Table of change in volume per atom and density of states near the Fermi level for gallium-doped crystals that contain carbon

Using the unnamed code at the r2SCAN level, we calculated the change in volume per atom and density of states near the Fermi level of 19 gallium-doped crystals that contain carbon. The results are tabulated below.

```json
[
  {"crystal": "TaC", "crystal structure": "rock salt", "defect": "Ga-doped, cell of 54 atoms", "change in volume (%)": -0.13, "DOS within 0.4 eV of the Fermi level (states/eV per atom)": 0.28},
  {"crystal": "Zr2TaSiC4", "crystal structure": "P3m1", "defect": "Ga-doped, cell of 32 atoms", "change in volume (%)": 1.02, "DOS within 0.4 eV of the Fermi level (states/eV per atom)": 0.29},
  {"crystal": "WSiC2", "crystal structure": "R3m", "defect": "Ga-doped, cell of 28 atoms", "change in volume (%)": 1.54, "DOS within 0.4 eV of the Fermi level (states/eV per atom)": 0.34},
  {"crystal": "Si6GeC", "crystal structure": "R3m", "defect": "Ga-doped, cell of 32 atoms", "change in volume (%)": -0.28, "DOS within 0.4 eV of the Fermi level (states/eV per atom)": 0.12},
  {"crystal": "Ti3AlC", "crystal structure": "Pm-3m", "defect": "Ga-doped, cell of 40 atoms", "change in volume (%)": -0.19, "DOS within 0.4 eV of the Fermi level (states/eV per atom)": 0.64},
  {"crystal": "GeSn2C", "crystal structure": "Cm", "defect": "Ga-doped, cell of 36 atoms", "change in volume (%)": -1.56, "DOS within 0.4 eV of the Fermi level (states/eV per atom)": 0.08},
  {"crystal": "Si8GeC7", "crystal structure": "Pm", "defect": "Ga-doped, cell of 32 atoms", "change in volume (%)": 0.91, "DOS within 0.4 eV of the Fermi level (states/eV per atom)": 0.01},
  {"crystal": "Si4GeC3", "crystal structure": "P-43m", "defect": "Ga-doped, cell of 64 atoms", "change in volume (%)": 0.33, "DOS within 0.4 eV of the Fermi level (states/eV per atom)": 0.12},
  {"crystal": "Si9GeC4", "crystal structure": "Cm", "defect": "Ga-doped, cell of 28 atoms", "change in volume (%)": -0.04, "DOS within 0.4 eV of the Fermi level (states/eV per atom)": 0.10},
  {"crystal": "B13C2", "crystal structure": "R-3m", "defect": "Ga-doped, cell of 60 atoms", "change in volume (%)": 2.21, "DOS within 0.4 eV of the Fermi level (states/eV per atom)": 0.17},
  {"crystal": "Ti5Al2C3", "crystal structure": "R-3m", "defect": "Ga-doped, cell of 40 atoms", "change in volume (%)": -0.19, "DOS within 0.4 eV of the Fermi level (states/eV per atom)": 0.33},
  {"crystal": "Si5GeC4", "crystal structure": "Imm2", "defect": "Ga-doped, cell of 30 atoms", "change in volume (%)": 1.07, "DOS within 0.4 eV of the Fermi level (states/eV per atom)": 0.05},
  {"crystal": "MoSiC2", "crystal structure": "P6_3mc", "defect": "Ga-doped, cell of 32 atoms", "change in volume (%)": 1.07, "DOS within 0.4 eV of the Fermi level (states/eV per atom)": 0.40},
  {"crystal": "TaSiC2", "crystal structure": "R3m", "defect": "Ga-doped, cell of 64 atoms", "change in volume (%)": 0.57, "DOS within 0.4 eV of the Fermi level (states/eV per atom)": 0.31},
  {"crystal": "Zr2InC", "crystal structure": "P6_3/mmc", "defect": "Ga-doped, cell of 32 atoms", "change in volume (%)": -0.87, "DOS within 0.4 eV of the Fermi level (states/eV per atom)": 0.30},
  {"crystal": "Ti4HgPbC2", "crystal structure": "P-6m2", "defect": "Ga-doped, cell of 32 atoms", "change in volume (%)": -1.70, "DOS within 0.4 eV of the Fermi level (states/eV per atom)": 0.44},
  {"crystal": "GeC", "crystal structure": "Imm2", "defect": "Ga-doped, cell of 30 atoms", "change in volume (%)": -0.05, "DOS within 0.4 eV of the Fermi level (states/eV per atom)": 0.24},
  {"crystal": "Sc6In2CN", "crystal structure": "Fm-3m", "defect": "Ga-doped, cell of 40 atoms", "change in volume (%)": -0.67, "DOS within 0.4 eV of the Fermi level (states/eV per atom)": 0.32},
  {"crystal": "TiV3Al2C2", "crystal structure": "P3m1", "defect": "Ga-doped, cell of 32 atoms", "change in volume (%)": -0.07, "DOS within 0.4 eV of the Fermi level (states/eV per atom)": 0.49}
]
```

The largest change in volume per atom in the table belongs to Ga-doped B13C2, at 2.21 %, and the smallest to Ga-doped Ti4HgPbC2, at -1.70 %. There is no obvious connection between the change in volume per atom and the density of states near the Fermi level of these crystals.